The following table gives calculated values of elastic constant C11 and shear modulus for 9 crystals of space group P-31m. The calculations were carried out in MACE at the MACE-MPA-0 level. No calculation was needed for the mean atomic mass, which is obtained directly from the chemical formula.

| crystal | mean atomic mass (u) | C11 (GPa) | shear modulus (GPa) |
|---|---|---|---|
| HfNb5N6 | 61 | 559 | 148 |
| MnP2O6 | 24 | 370 | 89 |
| ScAl5Ag6O12 | 42 | 261 | 65 |
| LiGaPb2O6 | 59 | 229 | 54 |
| Al5GaAg6O12 | 43 | 262 | 67 |
| Mn2FeC6N6 | 21 | 109 | 39 |
| Co7Ni2 | 59 | 382 | 109 |
| HfW5N6 | 98 | 646 | 185 |
| LiInPb2O6 | 63 | 216 | 52 |

If the rows are arranged by elastic constant C11, the shear modulus values fall into the same order throughout, with no crystal out of place. Splitting the table into the 5 crystals that contain oxygen and the rest, we obtain mean shear modulus values of 65 GPa and 120 GPa, respectively. The calculated shear modulus reaches its largest value for HfW5N6, namely 185 GPa, and its smallest for Mn2FeC6N6, namely 39 GPa.